This table collects calculated volume per atom and density for 9 crystals that contain oxygen. The method throughout is PBE, and the program is VASP.

| crystal | volume per atom (Å³) | density (g/cm³) |
|---|---|---|
| HfNb3O8 (Pmm2) | 10.85 | 7.5 |
| Ce2ZrO6 (Immm) | 12.76 | 6.8 |
| LuAl2FeO6 (R32) | 9.80 | 6.5 |
| NaSc2AuO4 (C2/m) | 14.35 | 5.4 |
| Sc2CdO4 (spinel) | 13.41 | 4.7 |
| K2TaNbO6 (P-31c) | 15.83 | 4.7 |
| Li5BiO (F-43m) | 17.80 | 3.5 |
| LiNiPO4 (R-3) | 11.28 | 3.4 |
| ZrTiSi2O8 (P321) | 19.84 | 2.3 |

- The density ranges from 2.3 g/cm³ for ZrTiSi2O8 to 7.5 g/cm³ for HfNb3O8.
- As a rule, crystals with a larger volume per atom have a lower density, though the tendency is not strict.
- NaSc2AuO4 and LiNiPO4 show an exception. The volume per atom is larger for NaSc2AuO4 (14.35 Å³, against 11.28 Å³ for LiNiPO4), yet the density of NaSc2AuO4 is higher: 5.4 g/cm³ against 3.4 g/cm³.
- NaSc2AuO4 is denser than LiNiPO4 even though it has the larger volume per atom. The reason is that its atoms are heavier on average, 47 u against 23 u, and density is the mean atomic mass divided by the volume per atom.